We report the maximum atomic spin moment and maximum gap near the Fermi level of 16 point defects in crystals that contain boron. All values were obtained from HSE06@PBE calculations performed with GPAW. The geometries used here were obtained from an earlier relaxation with PBE.

```
crystal     crystal structure                                     defect  max. spin moment of an atom (μB)  max. gap near the Fermi level (eV)
B3SbP2                   P3m1  P vacancy (site 1 of 2), cell of 23 atoms                              0.13                               0.931
B4PN3                      Cm                  O-doped, cell of 32 atoms                              0.14                               1.146
Na3BN2                 P2_1/c           B interstitial, cell of 25 atoms                              0.08                               1.415
AlGaB4N6                 P3m1  N vacancy (site 3 of 6), cell of 47 atoms                              0.08                               1.581
AlBN2                      Cm           B interstitial, cell of 33 atoms                              0.09                               1.980
NaMgBO3                  C2/c                 Ge-doped, cell of 36 atoms                              0.19                               2.037
Sr2MgB2O6                C2/m                                     25% Ge                              0.17                               2.326
InBF4                    Pnma                  O-doped, cell of 24 atoms                              0.28                               2.698
BaZnBO3F                  P-6                F vacancy, cell of 27 atoms                              0.10                               2.729
GaBO3                    R-3c                B vacancy, cell of 39 atoms                              0.51                               2.825
TaNbB2O8                I-4m2                  W-doped, cell of 48 atoms                              0.60                               2.950
KBe2BO3F2                 R32                 Si-doped, cell of 36 atoms                              0.26                               3.053
CsBe2BO3F2                R32                 Ge-doped, cell of 36 atoms                              0.19                               3.332
LiGeBO4                   I-4                B vacancy, cell of 34 atoms                              0.39                               3.510
BN                          –                             6.25% C, sheet                              0.19                               3.575
AlBO3                    R-3c                 Ge-doped, cell of 40 atoms                              0.26                               4.006
```

Crystals with a larger maximum atomic spin moment tend to have a larger maximum gap near the Fermi level. One departure from the trend concerns the B vacancy in GaBO3 and BN with 6.25% C: the maximum atomic spin moment of the B vacancy in GaBO3 is larger (0.51 μB versus 0.19 μB), yet its maximum gap near the Fermi level (2.825 eV) is smaller than that of BN with 6.25% C (3.575 eV). Similarly, W-doped TaNbB2O8 and Ge-doped AlBO3 depart from the trend: although the maximum atomic spin moment of W-doped TaNbB2O8 is larger (0.60 μB compared with 0.26 μB), its maximum gap near the Fermi level is smaller (2.950 eV versus 4.006 eV).